**Crystals that contain sodium compared by minimum optical phonon frequency, volume per atom and maximum zone-centre phonon frequency without LO shift**

The table lists minimum optical phonon frequency, volume per atom and maximum zone-centre phonon frequency without LO shift for 13 crystals that contain sodium. All values were calculated with MACE-MPA-0 in MACE.

| crystal | min. optical phonon at Γ (cm⁻¹) | volume per atom (Å³) | max. phonon at Γ, no LO shift (cm⁻¹) |
|---|---|---|---|
| NaAgH2O2 (Pm) | -116.7 | 11.880 | 3668 |
| KNa2LiO2 (I4mm) | 41.3 | 17.254 | 839 |
| NaSbO3 (P4/mbm) | 83.0 | 11.943 | 749 |
| Na5CoSO2 (P4/mmm) | 75.8 | 19.543 | 657 |
| NaGaO2 (P6_3/mmc) | -128.3 | 12.727 | 644 |
| NaNb2BiO6 (P4mm) | 33.9 | 13.537 | 619 |
| Na2ZnGeO4 (Pmm2) | -316.6 | 10.986 | 574 |
| NaSbO2 (C2/c) | 21.4 | 16.076 | 561 |
| NaFe2S4 (P2/m) | -104.1 | 18.311 | 298 |
| NaLiCu2Se2 (P4mm) | 66.6 | 18.393 | 211 |
| Na3As (P6_3/mmc) | 62.3 | 25.362 | 206 |
| Na3CuI4 (P-43m) | 25.8 | 41.000 | 144 |
| CsNa2Bi (Heusler) | 46.0 | 35.420 | 108 |

No crystal here exceeds Na3CuI4 in volume per atom, at 41.000 Å³. None falls below Na2ZnGeO4, at 10.986 Å³. The trend is negative. A larger volume per atom usually comes with a lower maximum zone-centre phonon frequency without LO shift. KNa2LiO2 and Na2ZnGeO4 form an exception. KNa2LiO2 has a larger volume per atom (17.254 Å³ against 10.986 Å³). Its maximum zone-centre phonon frequency without LO shift is higher all the same (839 cm⁻¹ against 574 cm⁻¹). NaAgH2O2 and NaSbO3 have nearly the same volume per atom: 11.880 Å³ and 11.943 Å³. Their maximum zone-centre phonon frequencies without LO shift differ clearly: 3668 cm⁻¹ and 749 cm⁻¹. The 8 crystals that contain oxygen have a mean volume per atom of 14.243 Å³. The others average 27.697 Å³. The table lists imaginary frequencies as negative values. Any imaginary frequency means this form of the structure is not stable. These are calculated crystals. Some have not been made and exist only on paper. The calculations do not show which can be.